The following table holds calculated values. It gives the volume per atom, Poisson's ratio and shear modulus for 16 crystals of space group Imm2 that contain selenium. The calculations used MACE-MPA-0 in MACE.

```
crystal	volume per atom (Å³)	Poisson's ratio	shear modulus (GPa)
Zn7SeS6	20.680	0.31	30.45
Ge2SeS3	20.682	0.29	28.51
Zn5TeSe2S2	23.367	0.31	24.54
Hf2SeS3	24.103	0.23	24.24
Zn3TeSeS	24.442	0.31	22.44
Zn3Te2Se	27.649	0.30	22.16
MgZn2Se3	24.857	0.32	22.06
Na2In2SeO3	17.204	0.34	19.33
Mg2Zn2CdSe5	26.312	0.32	18.99
Mg7Se6S	26.571	0.33	18.62
Mg3TeSeS	28.052	0.34	17.21
Mg2CdSe2S	26.810	0.34	16.52
Ca3MgSe4	30.569	0.34	14.36
Cd3TeSeS	30.809	0.35	13.75
CdHg2Se2S	29.433	0.36	13.05
Mn2CdSe2S	26.375	0.37	12.42
```

- Cd3TeSeS has the largest volume per atom in the table, at 30.809 Å³. Na2In2SeO3 has the smallest, at 17.204 Å³.
- Where the shear modulus is higher, the volume per atom is usually smaller.
- Hf2SeS3 and Na2In2SeO3 form an exception. Hf2SeS3 has the higher shear modulus of the two, with 24.24 GPa against 19.33 GPa. Its volume per atom, however, is larger, with 24.103 Å³ against 17.204 Å³.
- Another counterexample involves Mg3TeSeS and Mn2CdSe2S. Of the two, Mg3TeSeS has the higher shear modulus: 17.21 GPa, while Mn2CdSe2S has 12.42 GPa. Still, Mg3TeSeS has a volume per atom of 28.052 Å³, which is larger than the 26.375 Å³ of Mn2CdSe2S.
- Na2In2SeO3 and Mg2Zn2CdSe5 have nearly the same shear modulus, 19.33 GPa and 18.99 GPa. Their volume per atom differs clearly, with 17.204 Å³ against 26.312 Å³.